# Computed densities in crystals of space group I4/mmm that contain fluorine

For this exercise I calculated the densities of 9 crystals of space group I4/mmm that contain fluorine with PBE, running Quantum ESPRESSO, and collected the results in the table below. I did not calculate the mean atomic mass. It comes directly from the chemical formula.

\begin{tabular}{lrr}
\hline
crystal & mean atomic mass (u) & density (g/cm³) \\
\hline
K2MgF4 & 25.50 & 2.7 \\
K2MnF4 & 29.88 & 2.9 \\
K2NiF4 & 30.41 & 3.2 \\
K2CoF4 & 30.45 & 3.2 \\
Mg3Br4F2 & 47.84 & 3.0 \\
Cd3Cl4F2 & 57.45 & 3.4 \\
Cu3Br4F2 & 60.92 & 4.3 \\
Sr2Ti2Sb2OF2 & 63.17 & 5.2 \\
Cd3Br4F2 & 77.20 & 4.1 \\
\hline
\end{tabular}

- No crystal in the table has a density above that of Sr2Ti2Sb2OF2 (5.2 g/cm³) or below that of K2MgF4 (2.7 g/cm³).
- Crystals with a higher density mostly have a higher mean atomic mass as well.
- Not every pair fits. The mean atomic mass of K2NiF4 is lower than that of Mg3Br4F2 (30.41 u against 47.84 u), although the density of K2NiF4 is higher (3.2 g/cm³ against 3.0 g/cm³).
- Mg3Br4F2 is less dense than K2NiF4 even though its atoms are heavier. The reason is that they take up more room: 26.246 Å³ per atom against 15.563 Å³. Since density is the mean atomic mass divided by the volume per atom, this explains it fully.
- A mean density of 3.0 g/cm³ holds for the 4 crystals that contain potassium, and one of 4.0 g/cm³ for all others.